## Table of ionisation energy, electron affinity and band gap for films with (010) faces that contain tin

The table lists the ionisation energy, electron affinity and band gap of 9 films with (010) faces that contain tin. All values were calculated with r2SCAN in VASP 6.6.1. The crystal structures had been relaxed with PBEsol before these calculations.

| crystal | crystal structure | film | ionisation energy (eV) | electron affinity (eV) | band gap (eV) |
|---|---|---|---|---|---|
| GeSnO4(010) | Cmmm | 6.6 Å | 8.06 | 6.26 | 1.8 |
| Ca2ZrSnS6(010) | P2_1/c | 7.0 Å | 6.11 | 4.59 | 1.5 |
| Si2GeSnC2(010) | Cm | 6.9 Å | 4.94 | 4.56 | 0.4 |
| SnS(010) | Pnma | 6.0 Å | 5.01 | 4.26 | 0.8 |
| Sn2Sb2Te5(010) | Cm | 12.4 Å | 4.50 | 4.04 | 0.5 |
| Sn2Sb2Te4Se(010) | Cm | 12.2 Å | 4.41 | 4.02 | 0.4 |
| SnPb2TeSe2(010) | Immm | 13.1 Å | 4.03 | 3.50 | 0.5 |
| Ge3Sn(010) | P2_1/m | 6.2 Å, H-capped | 5.14 | 3.15 | 2.0 |
| BaSnS2(010) | P2_1/c | 18.0 Å | 3.80 | 1.76 | 2.0 |

In most pairs of crystals, the one with the higher ionisation energy also had the larger electron affinity. Not every pair followed it. Ge3Sn(010) had a higher ionisation energy than Sn2Sb2Te5(010) (5.14 eV against 4.50 eV), but an electron affinity of 3.15 eV, which was smaller than the 4.04 eV of Sn2Sb2Te5(010). Averaged over the 3 crystals that contain germanium, the ionisation energy was 6.05 eV. For the remaining crystals the mean was 4.64 eV. The ionisation energy was highest for GeSnO4(010) and lowest for BaSnS2(010), with values of 8.06 eV and 3.80 eV.